Computed net spin moment per atom, formation energy and volume per atom across crystals that contain boron

The table below lists net spin moment per atom, formation energy and volume per atom for 10 crystals that contain boron, all calculated with PBE in VASP 6.6.1.

```
crystal              net moment per atom (μB)  formation energy (eV/atom)  volume per atom (Å³)
Y2Fe3Co5B2 (P6/mmm)                     0.880                      −0.274                 12.58
LaCo6Ni6B6 (R-3m)                       0.058                      −0.383                 10.13
Mn2Os5B4 (Pbam)                         0.707                      −0.060                 11.39
V6Cu6B (Fd-3m)                          0.001                       0.118                 12.48
Fe4RuSiB2 (I4/mcm)                      0.930                      −0.251                 10.21
YFe2B (P6_222)                          0.821                      −0.161                 13.85
LuVB4 (Pbam)                            0.000                      −0.742                  9.67
Fe9Rh3B4 (Pm)                           1.299                      −0.218                 10.45
Cr3Re2B (P4_132)                        0.000                       0.070                 12.05
YFe4B4 (P4_2/n)                         0.086                      −0.489                 10.22
```

Crystals with a larger volume per atom mostly have a higher formation energy as well, though not in every case. Not every crystal follows the trend. For Y2Fe3Co5B2 the volume per atom is 12.58 Å³, larger than the 11.39 Å³ of Mn2Os5B4, and still its formation energy (−0.274 eV/atom) is lower than that of Mn2Os5B4 (−0.060 eV/atom).